### Calculated mean nearest-neighbour distance and density of crystals of space group Cm

UPET 0.3.1 was used with PET-MAD-S 1.6 to calculate the mean nearest-neighbour distance and density of the 10 crystals of space group Cm tabulated below. These calculations do not show whether all of these crystals can be made, and some of them exist only on paper.

```
crystal     mean nearest-neighbour distance (Å)  density (g/cm³)
AlGa2N3                                   1.914             5.22
GaIn2N3                                   2.034             6.72
AlGa3As2N2                                2.083             5.24
Si3Ge4C                                   2.179             4.30
Ta4NbMoC6                                 2.196            12.36
Al3GaP4                                   2.367             2.78
GePb4C                                    2.373             8.70
Nb3Co6AgW3                                2.473            12.18
AlGaIn2As4                                2.499             5.10
In2Ag2Si                                  2.846             7.91
```

The values of density span from 2.78 g/cm³ (Al3GaP4) up to 12.36 g/cm³ (Ta4NbMoC6). The mean nearest-neighbour distance of a crystal here gives little indication of its density.